The table below lists the formation energy, effective hole mass, mean nearest-neighbour distance and effective electron mass of 10 crystals that contain oxygen, all calculated with PBE in VASP.

| crystal | formation energy (eV/atom) | hole mass (mₑ) | mean nearest-neighbour distance (Å) | electron mass (mₑ) |
|---|---|---|---|---|
| LuYAl2O6 (R3) | −3.2706 | 0.94 | 1.963 | 0.4 |
| LaZrAlPbO6 (F-43m) | −2.8291 | 0.91 | 2.111 | 0.9 |
| La2ZnO4 (Cmce) | −2.7847 | 0.77 | 2.181 | 1.4 |
| La2AlBiO6 (R-3) | −2.6988 | 2.02 | 2.084 | 0.9 |
| ZrSiPb2O6 (Amm2) | −2.2572 | 0.52 | 1.929 | 0.3 |
| ZrSiGe2O8 (Pmmm) | −2.1901 | 1.93 | 1.885 | 0.3 |
| MgZn3O4 (Cm) | −1.7481 | 0.66 | 1.994 | 0.2 |
| SiSbAsO7 (P6_3) | −1.4975 | 3.04 | 1.764 | 0.5 |
| Au2AsPO8 (C2) | −1.0303 | 2.47 | 1.706 | 3.1 |
| Bi2SeO2 (I4/mmm) | −0.9756 | 0.49 | 2.538 | 0.2 |

Broadly speaking, the effective hole mass falls as the mean nearest-neighbour distance rises, though there are some exceptions. LaZrAlPbO6 goes against this. Its mean nearest-neighbour distance is larger than that of ZrSiPb2O6 (2.111 Å against 1.929 Å), yet its effective hole mass is larger (0.91 mₑ against 0.52 mₑ).